We calculated maximum zone-centre phonon frequency without LO shift and density of states near the Fermi level for 11 crystals that contain ruthenium with PBEsol. VASP was used for all runs. The results are listed below.

| crystal | structure | max. phonon at Γ, no LO shift (cm⁻¹) | DOS within 0.2 eV of the Fermi level (states/eV per atom) |
|---|---|---|---|
| AgPd2Ru | Heusler | 192.51 | 1.05 |
| Ta3Ru2W | P4/mmm | 203.42 | 0.65 |
| Ru2WMo | P4/mmm | 219.87 | 1.01 |
| NiRuGe | P4/nmm | 285.26 | 1.23 |
| TiRu | P4/nmm | 309.85 | 0.84 |
| Al4CuRu | R-3m | 315.82 | 0.37 |
| TiAlPtRu | P4mm | 390.37 | 0.52 |
| Zr2RuSi | P6_3/mmc | 393.08 | 0.76 |
| NiRuSi4 | P4/mmm | 394.46 | 0.35 |
| RuWN | R3m | 540.15 | 0.48 |
| RuN | zinc blende | 567.98 | 0.62 |

NiRuGe has the highest density of states near the Fermi level in the table, at 1.23 states/eV per atom. NiRuSi4 has the lowest, at 0.35 states/eV per atom. In most cases, the crystal with the higher maximum zone-centre phonon frequency without LO shift has the lower density of states near the Fermi level.

Compare RuN with Al4CuRu. The maximum zone-centre phonon frequency without LO shift is 567.98 cm⁻¹ for RuN and 315.82 cm⁻¹ for Al4CuRu. The density of states near the Fermi level is 0.62 states/eV per atom for RuN and 0.37 states/eV per atom for Al4CuRu, so RuN has the higher density of states near the Fermi level despite its higher maximum zone-centre phonon frequency without LO shift. Zr2RuSi and NiRuSi4 are close in maximum zone-centre phonon frequency without LO shift (393.08 cm⁻¹, 394.46 cm⁻¹) but not in density of states near the Fermi level (0.76 states/eV per atom, 0.35 states/eV per atom).